**Longitudinal speed of sound and elastic constant C11 across crystals of four elements**

Here are longitudinal speed of sound and elastic constant C11 for 11 crystals of four elements. All values come from PBEsol calculations run in VASP.

| crystal | longitudinal speed of sound (km/s) | C11 (GPa) |
|---|---|---|
| SiGeSn2O8 (I-4) | 6.6 | 363.7 |
| CsRbICl (P4mm) | 2.2 | 20.3 |
| Ta2VWC2 (P3m1) | 5.8 | 497.2 |
| GaHgSbS (R3m) | 3.6 | 87.1 |
| LiIn3Sb2Te2 (P-4m2) | 3.1 | 63.4 |
| Mg6WSO12 (R-3) | 7.5 | 257.8 |
| Al3BAs2P2 (P3m1) | 6.8 | 150.9 |
| Ca2MgSbN (P4/mmm) | 6.0 | 140.1 |
| Zn3Cd3SeS5 (P3m1) | 4.5 | 95.9 |
| In3AgP2Te2 (P-4m2) | 3.8 | 84.9 |
| MnFeNiPt (P4mm) | 5.1 | 348.0 |

Of all crystals in the table, Mg6WSO12 has the highest longitudinal speed of sound (7.5 km/s) and CsRbICl the lowest longitudinal speed of sound (2.2 km/s). Longitudinal speed of sound and elastic constant C11 tend to go up together here: where the longitudinal speed of sound is higher, the elastic constant C11 is mostly higher as well. Not every pair follows it. For Mg6WSO12 the longitudinal speed of sound is 7.5 km/s and for Ta2VWC2 it is 5.8 km/s, but the elastic constant C11 of Mg6WSO12 (257.8 GPa) is lower than that of Ta2VWC2 (497.2 GPa).